I calculated the minimum direct gaps for 8 crystals that contain hafnium with RPBE, using Quantum ESPRESSO, and put the results in the table below. The atomic positions and cells were relaxed with PBEsol first, and the calculations here were run on those structures. The mean atomic mass is taken from the formula, not from any of the calculations.

| crystal | structure | mean atomic mass (u) | minimum direct gap (eV) |
|---|---|---|---|
| HfO2 | rutile | 70.2 | 4.19 |
| ZrHfO4 | I4_1/a | 55.6 | 4.47 |
| HfO2 | Pca2_1 | 70.2 | 4.88 |
| Hf2TiSiO8 | I-4m2 | 46.7 | 3.89 |
| Sr3HfTi2O9 | Cmmm | 45.4 | 2.61 |
| Zr2HfO6 | P-3m1 | 50.8 | 3.89 |
| CaHf2PbO6 | P4/mmm | 70.0 | 3.62 |
| HfO2 | P2_1/c | 70.2 | 4.36 |

Crystals with a higher mean atomic mass mostly have a larger minimum direct gap as well, though not in every case. HfO2 (rutile) doesn't fit that tendency. Its mean atomic mass is higher than that of ZrHfO4 (70.2 u against 55.6 u), yet its minimum direct gap is smaller (4.19 eV against 4.47 eV).

Compare HfO2 (Pca2_1) (mean atomic mass 70.2 u, minimum direct gap 4.88 eV) with CaHf2PbO6 (mean atomic mass 70.0 u, minimum direct gap 3.62 eV): close in the first, clearly apart in the second. Of all the crystals listed, HfO2 (Pca2_1) has the largest minimum direct gap and Sr3HfTi2O9 the smallest minimum direct gap: 4.88 eV and 2.61 eV, respectively.